## Sheets that contain tellurium and their computed electron affinity and ionisation energy

The table below lists electron affinity and ionisation energy for 12 sheets that contain tellurium, all calculated with r2SCAN in VASP. The structures used here had already been relaxed with PBE.

```
crystal       electron affinity (eV)  ionisation energy (eV)
TiSnTeSe2S                     5.586                   5.790
Bi4Te3S3                       5.037                   5.767
Hf3TeSeS4                      4.945                   6.060
Hf3TeSe4S                      4.884                   5.675
Bi2Sb4Te3Se6                   4.771                   5.721
GeSnBi4Te8                     4.276                   5.157
Ga3In3Te2Se4                   4.184                   5.936
GaTe                           3.827                   5.536
WMoTe2S2                       3.729                   5.144
In2TeS                         3.636                   5.493
Sn4TeSeS2                      3.375                   4.234
Ge2TeSe                        3.341                   4.410
```

The ionisation energy and the electron affinity tend to go up together: where the ionisation energy is higher, the electron affinity is mostly larger as well. Look at Ga3In3Te2Se4 and Hf3TeSe4S to see that the rule is not strict: Ga3In3Te2Se4 has a higher ionisation energy (5.936 eV against 5.675 eV), but a smaller electron affinity (4.184 eV against 4.884 eV). The ionisation energy runs from 4.234 eV for Sn4TeSeS2 up to 6.060 eV for Hf3TeSeS4.